## Calculated band gap and net spin moment per atom for crystals that contain fluorine

Here are calculated values for 11 crystals that contain fluorine, covering band gap and net spin moment per atom, obtained with r2SCAN using VASP. Before these calculations, all structures had been relaxed with PBEsol.

| crystal | band gap (eV) | net moment per atom (μB) |
|---|---|---|
| MgFeF4 (Cmmm) | 0.00 | 0.67 |
| Co2NF (R3m) | 0.00 | 0.65 |
| CuSnF6 (R-3) | 0.00 | 0.12 |
| NaMnF4 (Cmmm) | 0.74 | 0.67 |
| MnF2 (rutile) | 3.03 | 0.00 |
| MnAgF3 (cubic perovskite) | 0.00 | 0.00 |
| CaMnAsF (P4/nmm) | 0.71 | 0.00 |
| CrF2 (P2_1/c) | 1.41 | 1.33 |
| KNaNiF4 (I4mm) | 2.47 | 0.29 |
| Sr2MnInO5F (Pmmm) | 0.00 | 0.31 |
| Cs2MnF6 (Fm-3m) | 3.53 | 0.33 |

The net spin moment per atom does not follow the band gap in any clear way in this set. These results do not show whether each crystal can be made in practice, and some of them exist only on paper.